Calculated band gaps of crystals that contain indium

Calculated band gaps are tabulated for 12 crystals that contain indium. Calculations were done with revTPSS in VASP. The geometries used here come from an earlier relaxation with r2SCAN. No calculation was needed for the mean atomic mass, which follows directly from the formula.

| crystal | structure | band gap (eV) | mean atomic mass (u) |
|---|---|---|---|
| In2Ag2TeS3 | C2 | 0.44 | 84 |
| GaInCu2O4 | P2/m | 0.55 | 47 |
| BaIn2 | Imma | 0.00 | 122 |
| GaIn3N4 | Pm | 0.00 | 59 |
| In2O3 | P2_1/m | 0.47 | 56 |
| In2TeO2 | I4/mmm | 0.00 | 78 |
| InAgS2 | R-3m | 0.20 | 72 |
| In5Ag2Sn | P4mm | 0.00 | 114 |
| In2Au2Pd | P-3m1 | 0.00 | 146 |
| Zn2AlIn3O8 | R-3m | 1.69 | 45 |
| Sc3AlInN5 | Imm2 | 0.84 | 35 |
| InCu7O4 | C2/m | 0.34 | 52 |

Where the mean atomic mass is higher, the band gap is usually smaller. Compare In2Ag2TeS3 (mean atomic mass 84 u, band gap 0.44 eV) with GaIn3N4 (mean atomic mass 59 u, band gap 0.00 eV). In2Ag2TeS3 has the higher mean atomic mass, yet the larger band gap. Calculations of this kind do not show whether all of these crystals can be made. Some exist only on paper.